## Crystals that contain arsenic: calculated shear modulus, longitudinal speed of sound and Debye temperature

The shear modulus, longitudinal speed of sound and Debye temperature of 16 crystals that contain arsenic have been calculated with PET-OMat-S+D3(BJ), using UPET. The results are collected in the following table. The mean atomic mass in the table is not a result of the calculations but follows from the formula.

```
crystal,shear modulus (GPa),longitudinal speed of sound (km/s),elastic Debye temperature (K),mean atomic mass (u)
Cd2AsI (R3m),6.59,2.53,116.20,106.66
InAs (wurtzite),24.65,3.94,229.99,94.87
GaIn2SbAs2 (Cm),25.63,3.94,233.80,95.16
AlGaInSb2As (Pm),26.19,4.12,245.48,88.33
In5As4P (Cm),26.29,4.11,242.23,90.48
Al2GaInSb2As2 (Pm),27.05,4.32,261.56,78.98
Al3In3Sb2As3P (P31m),27.82,4.49,268.46,77.06
Cd2GeSnAsP3 (P1),30.21,4.57,282.58,73.00
Al3In3SbAs3P2 (P31m),30.59,4.79,293.37,69.49
Al2GaSbAs2 (P3m1),34.34,4.96,317.04,65.88
Al3In3As2P4 (Cm),35.28,5.37,339.51,58.26
Al7Sb3As3P (P1),35.66,5.42,344.89,57.85
Ga4SbAsP2 (Pm),38.51,4.91,327.53,67.19
Al4GaAs5 (Imm2),39.75,5.57,367.19,55.23
Al2GaAsP2 (I-4m2),45.05,6.41,434.79,43.43
Co4SbAs3S4 (R3),99.23,6.38,516.77,59.21
```

The shear modulus ranges from 6.59 GPa for Cd2AsI to 99.23 GPa for Co4SbAs3S4. Where the shear modulus is higher, the Debye temperature is mostly higher too. One exception is given by In5As4P, whose shear modulus (26.29 GPa) is higher than that of AlGaInSb2As (26.19 GPa) while its Debye temperature (242.23 K) is lower than that of AlGaInSb2As (245.48 K).